### Maximum atomic spin moments of crystals that contain chromium

For 9 crystals that contain chromium, we calculated the maximum atomic spin moments with PBEsol, using GPAW. The results are collected in the following table. For the geometry, we used structures that had already been relaxed with PBE. No calculation is involved in the mean atomic mass. It is fixed by the formula.

| crystal | structure | mean atomic mass (u) | max. spin moment of an atom (μB) |
|---|---|---|---|
| CrF2 | P4_2/mnm | 30 | 3.45 |
| CrGaFeCu | P4mm | 60 | 2.85 |
| ZnCr2Se4 | spinel | 69 | 2.79 |
| CrCuS2 | P-3m1 | 45 | 2.69 |
| La2CrAlO6 | R-3 | 45 | 2.58 |
| CrSnS4 | Cmmm | 50 | 2.23 |
| Sr2CrO4 | I4/mmm | 42 | 1.77 |
| CrFe | CsCl type | 54 | 1.34 |
| Cr2AsP | Pmn2_1 | 52 | 0.35 |

Knowing the mean atomic mass of a crystal here does not tell you much about its maximum atomic spin moment. CrF2 has the largest maximum atomic spin moment of all entries (3.45 μB), while Cr2AsP has the smallest (0.35 μB).